## Table of minimum direct gap, ionisation energy, electron affinity and mean nearest-neighbour distance for sheets that contain sulfur

Here I have collected minimum direct gap, ionisation energy, electron affinity and mean nearest-neighbour distance for 7 sheets that contain sulfur. All values were calculated with PBE, using CP2K.

```
crystal   minimum direct gap (eV)  ionisation energy (eV)  electron affinity (eV)  mean nearest-neighbour distance (Å)
HfSnSeS3                     0.16                    6.50                   6.363                                 2.58
TiS3                         0.30                    5.48                   5.181                                 2.26
TaReS4                       1.52                    5.64                   4.465                                 2.41
WMoSeS3                      1.68                    5.65                   4.003                                 2.44
VReS4                        1.32                    5.64                   4.532                                 2.36
Al4Se3S                      2.15                    5.86                   3.866                                 2.42
Y2Te2S                       1.35                    5.74                   5.040                                 2.96
```

Broadly, a larger mean nearest-neighbour distance comes with a higher ionisation energy in this table, although the pattern is not strict. The tendency does not hold for WMoSeS3 and Al4Se3S. Although WMoSeS3 has the larger mean nearest-neighbour distance, 2.44 Å compared with 2.42 Å, its ionisation energy of 5.65 eV is lower than the 5.86 eV of Al4Se3S. Of all entries, Y2Te2S shows the largest mean nearest-neighbour distance (2.96 Å) and TiS3 the smallest (2.26 Å).